The table lists the volumes per atom of 10 crystals that contain fluorine, calculated with r2SCAN in VASP. No calculation is needed for the mean atomic mass, which the formula fixes.

| crystal | mean atomic mass (u) | volume per atom (Å³) |
|---|---|---|
| CsRbAgBiF6 (F-43m) | 65 | 20.145 |
| Mg6CdHgF16 (C2/m) | 32 | 11.964 |
| AlCuPt2F12 (P-1) | 44 | 12.239 |
| Cs3CdPb2F9 (P-3m1) | 73 | 20.927 |
| ScHgF4 (R-3m) | 54 | 14.136 |
| MgHF (P4/nmm) | 15 | 9.414 |
| RbAlF4 (Pmmn) | 31 | 13.582 |
| CsBr2F (P4/mmm) | 78 | 33.408 |
| BaF2 (fluorite) | 58 | 20.105 |
| CuBiNF (P3m1) | 76 | 16.909 |

The volume per atom ranges from 9.414 Å³ for MgHF to 33.408 Å³ for CsBr2F. The mean atomic mass and the volume per atom mostly rise together across the table. One exception is CuBiNF. It has a higher mean atomic mass than CsRbAgBiF6, 76 u against 65 u, but a smaller volume per atom, 16.909 Å³ against 20.145 Å³.